## Substitution energy, distance to the site's neighbours and change in volume per atom of point defects in crystals that contain niobium

Below are substitution energy, distance to the site's neighbours and change in volume per atom for 15 point defects in crystals that contain niobium. These are calculated values, obtained with PBEsol in VASP 6.6.1.

| crystal | crystal structure | defect | substitution energy (eV) | mean distance to neighbours (Å) | change in volume (%) |
|---|---|---|---|---|---|
| Nb3Al | Pm-3n | Fe-doped, cell of 32 atoms | 0.4 | 2.8225 | -0.94 |
| NbSiC2 | P3m1 | P-doped, cell of 36 atoms | -0.1 | 2.2329 | 2.88 |
| NbNiSi | half-Heusler | Pt-doped, cell of 24 atoms | -0.3 | 2.5767 | 2.23 |
| TaNbRu6 | P4/mmm | Pd-doped, cell of 32 atoms | -0.5 | 2.7448 | 0.11 |
| NbAs | I4_1md | Zr-doped, cell of 36 atoms | -0.6 | 2.6540 | 0.82 |
| Nb3Sn | Pm-3n | Zn-doped, cell of 32 atoms | 1.2 | 2.8685 | -0.99 |
| NbCoSn | I-4m2 | Pt-doped, −1.5% biaxial strain in the (001) plane, cell of 24 atoms | 0.3 | 2.6389 | 1.44 |
| ZrNb3C4 | R-3m | N-doped, cell of 32 atoms | -1.3 | 2.2703 | -0.19 |
| TiNbH4 | R-3m | Zr-doped, cell of 24 atoms | -0.1 | 2.0257 | 3.28 |
| TaNbCr4 | F-43m | Hf-doped, cell of 24 atoms | -0.1 | 2.8941 | 0.77 |
| Nb6SnPb | Pm-3 | Zn-doped, cell of 32 atoms | 1.2 | 2.8659 | -0.98 |
| LiNbO3 | R3c | Au-doped, cell of 40 atoms | 5.5 | 2.5210 | 2.77 |
| Ca2Nb2O7 | Fd-3m | Zr-doped, cell of 44 atoms | -0.1 | 2.0695 | 0.61 |
| NbP | I4_1md | As-doped, cell of 36 atoms | 0.8 | 2.5676 | 0.57 |
| TaNbP2 | Imm2 | Zr-doped, cell of 36 atoms | -0.4 | 2.5690 | 0.92 |

For these crystals, the distance to the site's neighbours and the substitution energy appear unrelated. The substitution energy ranges from -1.3 eV for N-doped ZrNb3C4 to 5.5 eV for Au-doped LiNbO3. Only neutral defects are considered. The reference for exchanged atoms is the pure elements.